### Defect formation energy and maximum shift of a host atom of point defects in crystals that contain rhodium from calculation

Here I collect 12 point defects in crystals that contain rhodium and give their defect formation energy and maximum shift of a host atom, each calculated with PBE using VASP 6.6.1.

| crystal | crystal structure | defect | defect formation energy (eV) | max. shift of a host atom (Å) |
|---|---|---|---|---|
| CuRhO2 | R-3m | Rh interstitial, cell of 29 atoms | 3.197 | 2.48 |
| Ti2Al2RhRu3 | I-4m2 | Rh vacancy, cell of 31 atoms | 2.800 | 0.07 |
| Rh3Mo | P6_3/mmc | Mo vacancy, cell of 23 atoms | 2.501 | 0.04 |
| Al2CuRh | P4/mmm | Al vacancy, cell of 31 atoms | 1.708 | 0.16 |
| Al8Cu3Rh | C2 | Al vacancy (site 4 of 4), cell of 35 atoms | 1.698 | 0.26 |
| MgRh2O4 | spinel | Rh vacancy, cell of 27 atoms | 1.000 | 0.25 |
| LiAl2Rh | I4/mmm | Al-on-Li antisite, +2% biaxial strain in the (001) plane, cell of 32 atoms | 0.882 | 0.08 |
| Al2Rh | P4/mmm | Rh vacancy, cell of 23 atoms | 0.716 | 0.08 |
| AlRhRu | I4mm | Ru vacancy, cell of 26 atoms | 0.665 | 0.15 |
| CoRh | R-3m | Co-on-Rh antisite, cell of 32 atoms | -0.158 | 0.05 |
| RhO2 | P4_2/mnm | H interstitial, cell of 25 atoms | -0.616 | 0.30 |
| Al2CoRh | P4/mmm | Rh-on-Co antisite, cell of 32 atoms | -0.856 | 0.04 |

The maximum shift of a host atom and the defect formation energy do not appear to be related in any clear way here. Averaged over the 3 crystals that contain oxygen, the maximum shift of a host atom is 1.01 Å, compared with 0.10 Å for the remaining crystals.

I treat the defects as neutral and give their energies for exchange of atoms with the pure elements.